**Table of electron affinity, band gap and ionisation energy for films that contain zinc**

The following data cover 16 films that contain zinc. For each, the table gives the electron affinity, band gap and ionisation energy, calculated with PBE0@PBE in GPAW. The crystal structures were relaxed beforehand with PBEsol, a different method from the one used for the values here.

```
crystal          crystal structure                   film  electron affinity (eV)  band gap (eV)  ionisation energy (eV)
BaZnF4(110)                 Cmc2_1                 12.1 Å                   0.776          7.769                     8.5
ZnS(110)               zinc blende                 11.4 Å                   2.935          4.324                     7.3
CdZnS2(11-20)                 P3m1                  5.9 Å                   3.145          4.077                     7.2
MgZn4S5(100)                   I-4                 17.1 Å                   3.727          3.470                     7.2
ZnCdSeS(11-20)                 R3m                  4.1 Å                   3.021          3.941                     7.0
ZnGeN2(100)                 Pna2_1                 13.6 Å                   3.689          3.142                     6.8
Zn2SeO(110)                      –  8 Å, O at the surface                   4.320          2.208                     6.5
Zn2TeS(11-20)                  R3m                  8.1 Å                   2.880          3.520                     6.4
Mg2ZnO3(001)                I4/mmm                 19.0 Å                   1.580          4.777                     6.4
MgZnTe2(11-20)                 R3m                  6.6 Å                   3.040          3.270                     6.3
Mg2ZnCdO4(110)                P4mm                 11.0 Å                   2.974          3.224                     6.2
Zn4TeS3(11-20)                P3m1                  9.8 Å                   2.866          3.295                     6.2
ZnCd3HgTe5(010)                 Cm                  4.5 Å                   2.812          3.279                     6.1
ZnCdTe2(110)                 I-42d                  8.9 Å                   3.001          3.077                     6.1
KLiZnS2(100)                 I-4m2                  3.9 Å                   1.551          4.417                     6.0
ZnSb(010)                     Pbca                  7.7 Å                   3.507          1.618                     5.1
```

The electron affinity ranges from 0.776 eV for BaZnF4(110) to 4.320 eV for Zn2SeO(110). Broadly, the band gap moves against the electron affinity: a larger electron affinity mostly goes with a smaller band gap. One exception is MgZn4S5(100). Its electron affinity is larger than that of ZnCdTe2(110) (3.727 eV against 3.001 eV), yet its band gap is larger (3.470 eV against 3.077 eV).